## A comparison of maximum atomic spin moment and density of states near the Fermi level for films that contain copper

The table below lists the maximum atomic spin moment and density of states near the Fermi level of 12 films that contain copper, all of which were calculated with r2SCAN in VASP. The geometries were not relaxed as part of these calculations, but had been relaxed beforehand with PBEsol.

| crystal | crystal structure | film | max. spin moment of an atom (μB) | DOS within 0.2 eV of the Fermi level (states/eV per atom) |
|---|---|---|---|---|
| CrCuSe2(11-20) | R3m | 7.4 Å | 3.359 | 0.18 |
| CsCoCuS2(100) | I-4m2 | 5.7 Å | 2.277 | 0.36 |
| MnAl2Cu(110) | P4/mmm | 7.9 Å | 3.429 | 0.41 |
| CoCu4(100) | – | 7 Å, Cu at the surface | 1.945 | 0.46 |
| CoCu5(001) | P2/m | 6.2 Å | 1.789 | 0.49 |
| CoCu2(311) | fluorite | 8.2 Å | 1.966 | 0.54 |
| CoCuAg(001) | – | 11 Å, Ag at the surface | 1.872 | 0.72 |
| Ni3Cu2Ag(11-20) | – | 7 Å, Ag at the surface | 0.649 | 0.76 |
| CoNiCu(010) | Imm2 | 8.8 Å | 2.038 | 0.80 |
| Co2NiCu2(001) | Immm | 18.6 Å | 2.048 | 0.82 |
| Ni3Cu2(0001) | – | 10 Å, Cu at the surface | 0.721 | 0.93 |
| NiCu(001) | C2/m | 3.8 Å | 0.609 | 0.98 |

Crystals with a higher density of states near the Fermi level tend to have a smaller maximum atomic spin moment, although this is a general tendency and not a strict rule. One exception can be seen when comparing Co2NiCu2(001) with CoCu5(001). Although Co2NiCu2(001) has the higher density of states near the Fermi level (0.82 states/eV per atom against 0.49 states/eV per atom), its maximum atomic spin moment of 2.048 μB is larger than that of CoCu5(001), which is 1.789 μB. The mean maximum atomic spin moment of the other crystals is 2.377 μB, while the 5 that contain nickel reach a mean of 1.213 μB.